I calculated the densities of states near the Fermi level for 7 crystals that contain lanthanum with revTPSS, using VASP, and put the results in the table below. The structures themselves come from an earlier relaxation with PBE, not with the method used here. The mean atomic mass is taken from the formula, not from any of the calculations.

| crystal | mean atomic mass (u) | DOS within 0.2 eV of the Fermi level (states/eV per atom) |
|---|---|---|
| LiLaPbP2 (Pmmm) | 83.00 | 0.28 |
| LaRu2BiO6 (R3) | 64.60 | 0.56 |
| LaTiO3 (cubic perovskite) | 46.95 | 0.41 |
| LaRu2SbO6 (R3) | 55.88 | 0.64 |
| LaBi (rock salt) | 173.94 | 0.15 |
| LaPd2As2 (I4/mmm) | 100.32 | 0.33 |
| LaAl2Co (Cmmm) | 62.95 | 0.96 |

Going up in mean atomic mass, the density of states near the Fermi level mostly goes down: a higher mean atomic mass tends to come with a lower density of states near the Fermi level. It doesn't hold for LaAl2Co and LaTiO3. With 62.95 u against 46.95 u, LaAl2Co has the higher mean atomic mass of the two, yet its density of states near the Fermi level (0.96 states/eV per atom) is higher than that of LaTiO3 (0.41 states/eV per atom). At the top end for density of states near the Fermi level is LaAl2Co with 0.96 states/eV per atom. At the bottom is LaBi with 0.15 states/eV per atom.